## The band gaps of crystals that contain germanium from calculation

This table holds calculated band gaps for 11 crystals that contain germanium. The calculations used HSE03 and were run in the unnamed plane-wave code. I took the structures from an earlier relaxation with r2SCAN. The mean atomic mass is fixed by the formula of each crystal, so it is not an output of the calculations.

```
crystal            band gap (eV)  mean atomic mass (u)
GeC3 (P-4m2)               2.152                    27
HfTiGe2O6 (I4mm)           2.307                    47
Si5GeSn2 (Cmm2)            0.576                    56
Si3GeSn2N8 (Pm)            3.176                    36
Si3Ge4Sn (P-4m2)           0.621                    62
HfCo4Ge6 (I-42m)           0.000                    77
Cu2HgGeS4 (I-42m)          0.910                    66
GeO2 (P6_422)              5.006                    35
Sc5GeTe4 (I4/m)            0.000                    81
Si3Ge4Sn (I-42m)           0.864                    62
Ge5C3 (P-43m)              0.000                    50
```

Crystals with a higher mean atomic mass mostly have a smaller band gap. The tendency does not hold for Cu2HgGeS4 and Ge5C3. With 66 u against 50 u, Cu2HgGeS4 has the higher mean atomic mass, but its band gap, 0.910 eV, is larger than that of Ge5C3, 0.000 eV.